Calculated bulk modulus and minimum optical phonon frequency of crystals that contain molybdenum

For 11 crystals that contain molybdenum, the bulk modulus and minimum optical phonon frequency were calculated with PET-OMAD-S, using UPET, and are collected in the table below.

\begin{tabular}{lrrr}
\hline
crystal & structure & bulk modulus (GPa) & min. optical phonon at Γ (cm⁻¹) \\
\hline
MoTe2O9 & Cmmm & 130 & -416.35 \\
Nb2WMoAs4 & Pmm2 & 174 & 63.96 \\
MoSiGe & I4mm & 186 & 200.21 \\
TaWMoAs3 & P3m1 & 190 & 104.80 \\
MoGeC2 & P3m1 & 200 & 51.18 \\
TaMoSi & Fmmm & 213 & 118.00 \\
VMo4 & Fmmm & 243 & 88.84 \\
W4Mo3 & Fmm2 & 280 & 54.20 \\
HfTa2MoC4 & Pmm2 & 288 & 52.24 \\
TaMoN & R3m & 292 & 134.90 \\
TaWMoN3 & P-6m2 & 336 & 55.65 \\
\hline
\end{tabular}

Comparing the minimum optical phonon frequency with the bulk modulus, no clear pattern appears in these data. The highest minimum optical phonon frequency belongs to MoSiGe, at 200.21 cm⁻¹. The lowest minimum optical phonon frequency belongs to MoTe2O9, at -416.35 cm⁻¹.

When the table lists a phonon frequency below zero, that frequency is in fact imaginary, which tells us that the structure is not stable in this form.